# Results for point defects in crystals that contain iodine: maximum atomic spin moment and maximum shift of a host atom

For 9 point defects in crystals that contain iodine, maximum atomic spin moment and maximum shift of a host atom were calculated with PBEsol using the unnamed code. The results are given below.

| crystal | crystal structure | defect | max. spin moment of an atom (μB) | max. shift of a host atom (Å) |
|---|---|---|---|---|
| K3I2Cl | C2/m | Cl vacancy, +2.4% biaxial strain in the (11-20) plane, cell of 23 atoms | 0.02 | 0.1 |
| Cs3RbI2Br2 | R-3m | I vacancy, cell of 31 atoms | 0.02 | 0.0 |
| Cs3Rb3IBr2Cl3 | Cmm2 | Cl vacancy (next to 2 Br, 4 Cl, 4 Cs and 4 Rb), cell of 35 atoms | 0.02 | 0.1 |
| MgI2 | – | Mg-on-I antisite, sheet, cell of 36 atoms | 0.25 | 0.3 |
| ZrPI | – | Zr-on-I antisite, sheet, cell of 36 atoms | 0.27 | 0.9 |
| CsIO3 | R3m | I interstitial, cell of 36 atoms | 0.33 | 2.0 |
| Cs4ZrHfI12 | R-3m | I vacancy (next to 1 Zr), cell of 35 atoms | 0.39 | 0.4 |
| CaI2 | Pnnm | H interstitial, cell of 25 atoms | 0.41 | 0.4 |
| Cr5P4I4 | P3m1 | I-on-Cr antisite (site 3 of 3), cell of 26 atoms | 2.89 | 0.8 |

Crystals with a larger maximum atomic spin moment tend to have a larger maximum shift of a host atom as well. Compared with the Zr-on-I antisite in ZrPI, the H interstitial in CaI2 has a larger maximum atomic spin moment (0.41 μB against 0.27 μB) but a smaller maximum shift of a host atom (0.4 Å against 0.9 Å), contrary to the tendency.